Below are maximum atomic spin moment and work function of 7 films with (001) faces. All values come from PBEsol calculations in Quantum ESPRESSO. The calculations use structures relaxed with PBE.

<table>
<tr><th>crystal</th><th>crystal structure</th><th>film</th><th>max. spin moment of an atom (μB)</th><th>work function (eV)</th></tr>
<tr><td>FeB(001)</td><td>Cmcm</td><td>10.3 Å</td><td>1.7</td><td>5.07</td></tr>
<tr><td>Fe2NiW2(001)</td><td>–</td><td>7 Å, W at the surface</td><td>1.9</td><td>4.99</td></tr>
<tr><td>MnP(001)</td><td>–</td><td>9 Å, P at the surface</td><td>2.2</td><td>5.01</td></tr>
<tr><td>Mn3P2Te(001)</td><td>–</td><td>9 Å, Te at the surface</td><td>2.4</td><td>4.35</td></tr>
<tr><td>Fe2NiRu2(001)</td><td>–</td><td>7 Å, Ru at the surface</td><td>2.5</td><td>4.66</td></tr>
<tr><td>Fe4Ni(001)</td><td>–</td><td>7 Å, Fe at the surface</td><td>2.9</td><td>3.93</td></tr>
<tr><td>MnO(001)</td><td>rock salt</td><td>13.3 Å</td><td>4.1</td><td>3.22</td></tr>
</table>

In most cases, the maximum atomic spin moment decreases as the work function increases. The trend does not hold for MnP(001) and Fe2NiW2(001). With 5.01 eV against 4.99 eV, the work function of MnP(001) is larger, while its maximum atomic spin moment, 2.2 μB against 1.9 μB, is larger. The maximum atomic spin moment ranges from 1.7 μB for FeB(001) to 4.1 μB for MnO(001).